We calculated the minimum optical phonon frequency and elastic constant C11 of 15 crystals of four elements with MACE-MPA-0 in MACE. The table collects the results.

```
crystal       structure  min. optical phonon at Γ (cm⁻¹)  C11 (GPa)
LiPd4Bi2P        P4/mmm                            -94.6         65
SrCa2BiP         P4/mmm                            -26.9         62
ZnHg3Se2S2         P3m1                             19.2         57
MgHgSn2As4          I-4                             19.6         60
CoCu2Ag3Sn2         R3m                             23.8        128
In2Cu2Ag2Au3       P3m1                             32.2        137
Zn5TeSe2S2          R3m                             32.4         87
Ba2MnSiS6         P-3m1                             38.5         87
BSbAsP              R3m                             46.5        104
Mg3GaInO6           R3m                             58.6        196
ZrVMoN3            I4mm                             80.5        440
Th2SbIO2           P4mm                             88.1        165
TiCu2SnO6            R3                             89.4        221
BaNi2AsP           P4mm                             94.7        154
Cd2SiSnO6            R3                            101.0        272
```

Of all entries, ZrVMoN3 has the highest elastic constant C11 and ZnHg3Se2S2 the lowest elastic constant C11, with 440 GPa and 57 GPa. Crystals with a higher elastic constant C11 tend to have a higher minimum optical phonon frequency. ZrVMoN3 runs against this tendency: its elastic constant C11 is higher than that of BaNi2AsP (440 GPa vs. 154 GPa), but its minimum optical phonon frequency is lower (80.5 cm⁻¹ vs. 94.7 cm⁻¹). For the 3 crystals that contain sulfur, the mean elastic constant C11 is 77 GPa, compared with 167 GPa for the rest. Where a frequency is negative, it stands for an imaginary mode, and the structure is then not stable in this form.